Listed here are 14 crystals that contain sulfur together with their band gap, effective hole mass and formation energy, as calculated in Quantum ESPRESSO 7.5 at the PBE+D3(BJ) level. Mean atomic masses are taken from the chemical formula rather than from the calculations.

| crystal | structure | band gap (eV) | hole mass (mₑ) | mean atomic mass (u) | formation energy (eV/atom) |
|---|---|---|---|---|---|
| InSb3S6 | R3m | 0.42 | 0.699 | 67.25 | −0.427 |
| GaIn3Se2S2 | P3m1 | 0.49 | 0.290 | 79.53 | −0.532 |
| Bi4SeS3Cl4 | Pm | 1.71 | 0.817 | 96.07 | −0.778 |
| In3Se2S | Cm | 0.45 | 0.154 | 89.08 | −0.517 |
| Al8Te3Se3S2 | Pm | 0.92 | 0.437 | 56.23 | −0.552 |
| Bi2S2ICl | Pmn2_1 | 1.72 | 0.856 | 107.40 | −0.715 |
| As2Se3S11 | P-1 | 0.80 | 1.317 | 46.21 | 0.155 |
| InSbS3 | C2/m | 0.98 | 0.703 | 66.55 | −0.437 |
| In8TeSe6S | R3m | 0.32 | 0.122 | 97.00 | −0.459 |
| Ga4Se3S | R3m | 0.92 | 0.260 | 68.48 | −0.594 |
| GaIn3Se3S | Cm | 0.50 | 0.176 | 85.39 | −0.517 |
| Sb4S4I3Br | Pm | 1.47 | 1.083 | 89.66 | −0.563 |
| Bi4Se3SCl4 | Pm | 1.69 | 2.722 | 103.89 | −0.740 |
| Sb3AsTe5S | R3m | 0.31 | 0.142 | 111.03 | −0.114 |

Where the band gap is larger, the formation energy is usually lower, although the relation is not strict. The tendency does not hold for As2Se3S11 and In8TeSe6S. Although As2Se3S11 has a larger band gap (0.80 eV, against 0.32 eV for In8TeSe6S), its formation energy of 0.155 eV/atom is higher than the −0.459 eV/atom of In8TeSe6S. The same departure is seen for InSbS3 relative to GaIn3Se2S2, where InSbS3 has the larger band gap (0.98 eV against 0.49 eV) and yet a formation energy that is higher (−0.437 eV/atom versus −0.532 eV/atom). The highest formation energy here belongs to As2Se3S11 (0.155 eV/atom), and the lowest to Bi4SeS3Cl4 (−0.778 eV/atom).

It should be borne in mind that such calculations do not establish whether all of these crystals can be made. Some are only on paper.